The table lists the substitution energy and maximum gap near the Fermi level of 10 boron-doped crystals, as calculated with PBEsol in the unnamed plane-wave code.

\begin{tabular}{lrrrr}
\hline
crystal & crystal structure & defect & substitution energy (eV) & max. gap near the Fermi level (eV) \\
\hline
Si4Ge & R-3m & B-doped, cell of 40 atoms & 0.850 & 0.344 \\
ZnAg2GeSe4 & I-4 & B-doped, cell of 40 atoms & 1.006 & 0.253 \\
GaP & wurtzite & B-doped, cell of 36 atoms & 1.021 & 1.151 \\
Si5SnC6 & P3m1 & B-doped, cell of 48 atoms & 1.715 & 0.872 \\
SiC & P6\_3mc & B-doped, cell of 32 atoms & 2.068 & 1.426 \\
SiGeN2O & P2\_1 & B-doped, cell of 30 atoms & 3.062 & 3.469 \\
ZrSiO4 & I4\_1/amd & B-doped, cell of 48 atoms & 3.780 & 4.365 \\
ZnSi2SnO7 & C2 & B-doped, cell of 33 atoms & 3.854 & 2.688 \\
LiTaO3 & R3c & B-doped, cell of 40 atoms & 3.969 & 3.575 \\
MgSiO3 & Cmcm & B-doped, cell of 60 atoms & 5.069 & 4.520 \\
\hline
\end{tabular}

Among the listed crystals, the maximum gap near the Fermi level is largest for B-doped MgSiO3, at 4.520 eV, and smallest for B-doped ZnAg2GeSe4, at 0.253 eV. In general, the substitution energy is higher where the maximum gap near the Fermi level is larger.

B-doped Si4Ge and B-doped ZnAg2GeSe4 go against this. Although the maximum gap near the Fermi level of B-doped Si4Ge (0.344 eV) is larger than that of B-doped ZnAg2GeSe4 (0.253 eV), a lower substitution energy is obtained for B-doped Si4Ge: 0.850 eV against 1.006 eV. Averaged over the 5 crystals that contain oxygen, the maximum gap near the Fermi level is 3.723 eV. For the remaining crystals, the average is 0.809 eV. Only neutral defects are considered, and atoms are taken to be exchanged with the pure elements in the energies given.